Calculated values only: maximum shift of a host atom, gap between filled and empty levels and defect formation energy of 10 point defects in crystals that contain zinc, obtained with VASP 6.6.1 at the PBE level.

<table>
<tr><th>crystal</th><th>crystal structure</th><th>defect</th><th>max. shift of a host atom (Å)</th><th>gap between filled and empty levels (eV)</th><th>defect formation energy (eV)</th></tr>
<tr><td>Mg2Zn3O5</td><td>R3m</td><td>Zn-on-Mg antisite (site 2 of 2), cell of 30 atoms</td><td>0.041</td><td>1.13</td><td>2.36</td></tr>
<tr><td>ZnCdO2</td><td>P3m1</td><td>O vacancy (next to 3 Cd and 1 Zn), cell of 35 atoms</td><td>0.324</td><td>0.91</td><td>1.98</td></tr>
<tr><td>ZnGeAsN</td><td>P3m1</td><td>N vacancy, cell of 35 atoms</td><td>0.618</td><td>0.00</td><td>0.08</td></tr>
<tr><td>Zn4S3O</td><td>P-43m</td><td>O vacancy, cell of 31 atoms</td><td>0.788</td><td>1.88</td><td>4.06</td></tr>
<tr><td>Zn2Cd4Se3S3</td><td>P3m1</td><td>Se interstitial, cell of 37 atoms</td><td>1.263</td><td>0.32</td><td>1.47</td></tr>
<tr><td>Zn3TeSeS</td><td>P3m1</td><td>Te vacancy, cell of 23 atoms</td><td>0.566</td><td>0.86</td><td>2.57</td></tr>
<tr><td>Zn2GeSnO6</td><td>R3</td><td>Li interstitial, cell of 41 atoms</td><td>0.423</td><td>0.00</td><td>-0.54</td></tr>
<tr><td>Zn2SeS</td><td>P3m1</td><td>Zn vacancy (site 2 of 6), cell of 35 atoms</td><td>0.107</td><td>0.00</td><td>3.88</td></tr>
<tr><td>ZnHgSeS</td><td>R3m</td><td>Se vacancy, cell of 27 atoms</td><td>2.160</td><td>0.80</td><td>1.75</td></tr>
<tr><td>ZnTe</td><td>Imm2</td><td>Zn vacancy, −3% biaxial strain in the (110) plane, cell of 31 atoms</td><td>0.258</td><td>0.00</td><td>1.13</td></tr>
</table>

A higher defect formation energy tends to come with a larger gap between filled and empty levels in this set. The Zn vacancy in Zn2SeS and the Se vacancy in ZnHgSeS go against this: the Zn vacancy in Zn2SeS has the higher defect formation energy (3.88 eV against 1.75 eV), yet its gap between filled and empty levels is smaller, 0.00 eV against 0.80 eV. Mean gap between filled and empty levels: 0.98 eV for the 4 crystals that contain oxygen, 0.33 eV for all others.